### Crystals of the Cu3Au type: shear modulus and bulk modulus

The numbers below are calculated, not measured. They give shear modulus and bulk modulus for 14 crystals of the Cu3Au type, from r2SCAN runs in VASP 6.6.1.

| crystal | shear modulus (GPa) | bulk modulus (GPa) |
|---|---|---|
| Co3Au | 86.89 | 182.36 |
| Mg3Ni | 31.88 | 62.57 |
| YIn3 | 28.16 | 60.45 |
| Cu3Ag | 49.85 | 145.43 |
| Fe3As | 67.64 | 159.11 |
| TaCd3 | 53.08 | 113.18 |
| CeSn3 | 34.43 | 67.81 |
| InAu3 | 14.39 | 128.64 |
| Mn3Sn | 42.31 | 60.35 |
| InPd3 | 43.23 | 161.51 |
| TaRu3 | 136.59 | 300.71 |
| Zr3Ga | 57.25 | 104.60 |
| Mg3Sb | 21.37 | 46.68 |
| Cu3Au | 54.78 | 163.40 |

There is a rough trend. A higher shear modulus mostly comes with a higher bulk modulus. InAu3 and Mn3Sn are a counterexample. With 42.31 GPa against 14.39 GPa, Mn3Sn has the higher shear modulus. But its bulk modulus is lower: 60.35 GPa, against 128.64 GPa for InAu3. The highest shear modulus in the table belongs to TaRu3 (136.59 GPa). The lowest belongs to InAu3 (14.39 GPa).